For 9 point defects in crystals that contain silicon I computed the change in volume per atom, maximum gap near the Fermi level and distance to the site's neighbours with PBEsol. The calculations were carried out in VASP, and the table summarizes the results.

<table>
<tr><th>crystal</th><th>crystal structure</th><th>defect</th><th>change in volume (%)</th><th>max. gap near the Fermi level (eV)</th><th>mean distance to neighbours (Å)</th></tr>
<tr><td>Mg2SiO4</td><td>spinel</td><td>25% Ga</td><td>2.950</td><td>4.38</td><td>1.86</td></tr>
<tr><td>Ge2SiN4</td><td>Cc</td><td>In-doped, cell of 28 atoms</td><td>3.401</td><td>2.23</td><td>2.06</td></tr>
<tr><td>HfSiC2</td><td>P3m1</td><td>Al-doped, cell of 32 atoms</td><td>0.750</td><td>0.84</td><td>2.07</td></tr>
<tr><td>Si3SnC4</td><td>P3m1</td><td>In-doped, cell of 32 atoms</td><td>−0.238</td><td>0.77</td><td>2.13</td></tr>
<tr><td>ZrSiC2</td><td>R3m</td><td>25% Sb</td><td>0.214</td><td>0.33</td><td>2.16</td></tr>
<tr><td>Si5SnC6</td><td>R3</td><td>20% In</td><td>8.419</td><td>1.98</td><td>2.16</td></tr>
<tr><td>SnSiO4</td><td>P2</td><td>4.17% Cl</td><td>3.963</td><td>1.84</td><td>2.20</td></tr>
<tr><td>Si</td><td>diamond</td><td>3.12% P</td><td>−0.876</td><td>0.45</td><td>2.33</td></tr>
<tr><td>SiGe3</td><td>R3m</td><td>Sb-doped, cell of 28 atoms</td><td>1.803</td><td>0.23</td><td>2.62</td></tr>
</table>

In this set, the maximum gap near the Fermi level is largest for Mg2SiO4 with 25% Ga and smallest for Sb-doped SiGe3, at 4.38 eV and 0.23 eV respectively. As a rule, though not without exception, a crystal with a larger distance to the site's neighbours has a smaller maximum gap near the Fermi level here. This does not hold for Si5SnC6 with 20% In and Al-doped HfSiC2. Although Si5SnC6 with 20% In has the larger distance to the site's neighbours (2.16 Å against 2.07 Å), its maximum gap near the Fermi level (1.98 eV) is larger than that of Al-doped HfSiC2 (0.84 eV).